# Survey of maximum zone-centre phonon frequency without LO shift and transverse speed of sound across crystals of four elements

This table reports calculated maximum zone-centre phonon frequency without LO shift and transverse speed of sound for 9 crystals of four elements. All values come from MACE-MPA-0+D3(BJ) calculations performed in MACE.

```
crystal,structure,"max. phonon at Γ, no LO shift (cm⁻¹)",transverse speed of sound (km/s)
SiGeSn2O8,Cmmm,801.1,4.410
SiGe3Sn2N8,C2,792.4,3.536
Ba2SrTi3O9,P3m1,792.1,3.452
La2AlGaO6,R-3,712.8,3.693
Sc2AlGaO6,R-3,702.1,4.271
MgZn2CdO4,R3m,596.7,2.453
Be3Cd3Se5S,P3m1,568.1,1.449
Al4SbAsP2,P-42m,391.3,3.333
TiPtSe2S2,P2/m,307.2,1.782
```

The highest maximum zone-centre phonon frequency without LO shift in the table belongs to SiGeSn2O8, with 801.1 cm⁻¹. At the other end of the range lies TiPtSe2S2, with 307.2 cm⁻¹. A positive relation between maximum zone-centre phonon frequency without LO shift and transverse speed of sound is apparent. Crystals whose maximum zone-centre phonon frequency without LO shift is higher generally have a higher transverse speed of sound, though not in every case. An exception is SiGe3Sn2N8. Its maximum zone-centre phonon frequency without LO shift (792.4 cm⁻¹) is higher than that of Sc2AlGaO6 (702.1 cm⁻¹), yet its transverse speed of sound, 3.536 km/s, is lower than the 4.271 km/s of Sc2AlGaO6. Taking separately the 5 crystals that contain oxygen, one finds a mean maximum zone-centre phonon frequency without LO shift of 721.0 cm⁻¹ for them and of 514.8 cm⁻¹ for the rest.